Surface energy and mean nearest-neighbour distance for a set of films with (110) faces that contain silicon

The table lists the surface energy and mean nearest-neighbour distance of 8 films with (110) faces that contain silicon, calculated with PBE in Quantum ESPRESSO 7.5.

\begin{tabular}{lrrrr}
\hline
crystal & crystal structure & film & surface energy (J/m²) & mean nearest-neighbour distance (Å) \\
\hline
In2Si2O7(110) & C2/m & 10.5 Å & 0.8 & 1.73 \\
NiPdSi(110) & half-Heusler & 9.8 Å & 1.3 & 2.36 \\
CdCo2Si(110) & P4/mmm & 5.9 Å & 1.6 & 2.43 \\
RuSi(110) & CsCl type & 6.2 Å & 1.7 & 2.50 \\
CoMoSi(110) & half-Heusler & 7.8 Å & 1.8 & 2.32 \\
VNiSi(110) & half-Heusler & 9.7 Å & 1.9 & 2.32 \\
ZrTiSi4(110) & F222 & 8.6 Å & 2.0 & 2.54 \\
TiNiSi(110) & half-Heusler & 3.9 Å & 2.2 & 2.28 \\
\hline
\end{tabular}

The data give no indication of a systematic dependence of the surface energy on the mean nearest-neighbour distance. ZrTiSi4(110) has the largest mean nearest-neighbour distance of all entries, 2.54 Å, while In2Si2O7(110) has the smallest mean nearest-neighbour distance, 1.73 Å.